## Crystals that contain oxygen and their calculated elastic constant C11, mean nearest-neighbour distance and transverse speed of sound

These 11 crystals that contain oxygen are listed with their elastic constant C11, mean nearest-neighbour distance and transverse speed of sound, which we calculated with SevenNet-l3i5 in SevenNet 0.13.0.

\begin{tabular}{lrrrr}
\hline
crystal & structure & C11 (GPa) & mean nearest-neighbour distance (Å) & transverse speed of sound (km/s) \\
\hline
La3GaO & Pm-3m & 90.7 & 2.733 & 1.69 \\
CuBiO2 & P4mm & 118.7 & 2.123 & 1.18 \\
SrAl2Ge2O8 & P-3 & 147.5 & 1.814 & 3.14 \\
GaInFeO4 & R3m & 179.2 & 2.023 & 2.56 \\
In2CdSnO6 & P-6m2 & 181.0 & 2.098 & 2.05 \\
AlGa3Cu4O8 & P-3m1 & 221.5 & 1.901 & 3.18 \\
YAlIn2O6 & R3 & 280.6 & 2.027 & 3.35 \\
Sc2AlGaO6 & P-6m2 & 287.5 & 1.955 & 4.47 \\
BaNbO3 & cubic perovskite & 306.1 & 2.249 & 3.46 \\
Lu2ScAlO6 & R-3 & 326.4 & 1.999 & 3.25 \\
La2YAl3O9 & P-3m1 & 368.2 & 2.041 & 4.00 \\
\hline
\end{tabular}

Looking at transverse speed of sound, the range runs from 1.18 km/s for CuBiO2 up to 4.47 km/s for Sc2AlGaO6. As the transverse speed of sound goes up, the elastic constant C11 mostly goes up with it. Compare SrAl2Ge2O8 and In2CdSnO6. The transverse speed of sound of SrAl2Ge2O8 is higher (3.14 km/s against 2.05 km/s), but its elastic constant C11 is lower (147.5 GPa against 181.0 GPa). The 6 crystals that contain aluminium have a mean transverse speed of sound of 3.56 km/s. For the others it is 2.19 km/s.